### How crystals that contain oxygen compare in minimum direct gaps

For 11 crystals that contain oxygen, the minimum direct gaps were calculated with evGW@r2SCAN in VASP 6.6.1, and the table gathers the results. Before these calculations, the crystal structures were relaxed with HSE06. One column stands apart: the mean atomic mass follows from the composition, not from the calculations.

| crystal | structure | minimum direct gap (eV) | mean atomic mass (u) |
|---|---|---|---|
| Cd2SnO4 | Pbam | 2.0 | 58.2 |
| Ta3NbO10 | Cm | 3.8 | 56.8 |
| Sr3CdO4 | Pm-3m | 2.6 | 54.9 |
| Cd4SiGeO8 | P2/m | 2.6 | 48.5 |
| HfTiO4 | I-4m2 | 5.3 | 48.4 |
| ScInO3 | Pmn2_1 | 4.3 | 41.6 |
| Li3BiO4 | I-43m | 4.0 | 36.7 |
| KNbO3 | P4mm | 4.5 | 36.0 |
| Li2LaAlO4 | C2/m | 5.7 | 30.5 |
| LiNbO3 | R3c | 6.0 | 29.6 |
| Li3NbO4 | I-43m | 7.1 | 22.2 |

- Across the table, minimum direct gaps run from 2.0 eV for Cd2SnO4 to 7.1 eV for Li3NbO4.
- In most rows, mean atomic mass and minimum direct gap pull in opposite directions: a higher mean atomic mass usually comes with a smaller minimum direct gap.
- The rule does not hold for every pair. HfTiO4 has a higher mean atomic mass than Li3BiO4 (48.4 u against 36.7 u), yet a larger minimum direct gap (5.3 eV against 4.0 eV).